## Crystals of space group I-42d: maximum zone-centre phonon frequency without LO shift and band gap

Below are maximum zone-centre phonon frequency without LO shift and band gap for 10 crystals of space group I-42d. These are calculated values, obtained with PBE in VASP.

```
crystal	max. phonon at Γ, no LO shift (cm⁻¹)	band gap (eV)
InAgSe2	191.96	0.00
InCuSe2	197.10	0.00
ZnSnAs2	223.96	0.00
GaCuSe2	230.14	0.00
MgHfAs2	236.98	1.21
MgSnAs2	275.67	0.39
AlCuTe2	305.69	1.01
GaCuS2	336.93	0.69
AlCuSe2	348.64	0.86
BeSiAs2	541.93	1.05
```

Averaged over the 4 crystals that contain selenium, the band gap is 0.21 eV. Over the remaining crystals it is 0.72 eV. In most cases, the crystal with the higher maximum zone-centre phonon frequency without LO shift also has the larger band gap. An exception: GaCuS2 has a higher maximum zone-centre phonon frequency without LO shift than MgHfAs2 (336.93 cm⁻¹ against 236.98 cm⁻¹), yet its band gap of 0.69 eV is smaller than the 1.21 eV of MgHfAs2. Calculated with PBE, band gaps tend to come out smaller than measured.